**Table of distance to the site's neighbours and maximum atomic spin moment for point defects in crystals that contain magnesium**

Here we give the distance to the site's neighbours and maximum atomic spin moment of 12 point defects in crystals that contain magnesium. The values come from r2SCAN calculations in VASP 6.6.1.

| crystal | crystal structure | defect | mean distance to neighbours (Å) | max. spin moment of an atom (μB) |
|---|---|---|---|---|
| MgIn4CdS8 | F-43m | 12.5% Zn | 2.538 | 0.092 |
| Mg2OsH6 | Fm-3m | Li-doped, cell of 72 atoms | 2.333 | 0.183 |
| MgTe | zinc blende | 12.5% Sb | 3.053 | 0.293 |
| SrMg2N2 | P4mm | 12.5% Cu | 2.231 | 0.299 |
| Mg3BN3 | P6_3/mmc | Ge-doped, cell of 42 atoms | 1.888 | 0.302 |
| Mg2SiGeN4 | Pc | O-doped, cell of 32 atoms | 2.005 | 0.303 |
| MgZnCd3Te5 | R3m | Bi-doped, cell of 30 atoms | 2.867 | 0.427 |
| Mg3ZnO4 | C2/m | Au-doped, cell of 32 atoms | 2.288 | 0.510 |
| MgZnSn4O10 | Amm2 | 5% N | 2.224 | 0.574 |
| MgCr2S4 | spinel | 12.5% Pd | 2.461 | 3.067 |
| MgGaNi2 | Heusler | Mn-doped, cell of 32 atoms | 2.482 | 3.711 |
| Mg5Te3Se2 | R-3m | Mn-doped, cell of 30 atoms | 2.854 | 4.429 |

Knowing the maximum atomic spin moment of a crystal here does not tell us much about its distance to the site's neighbours.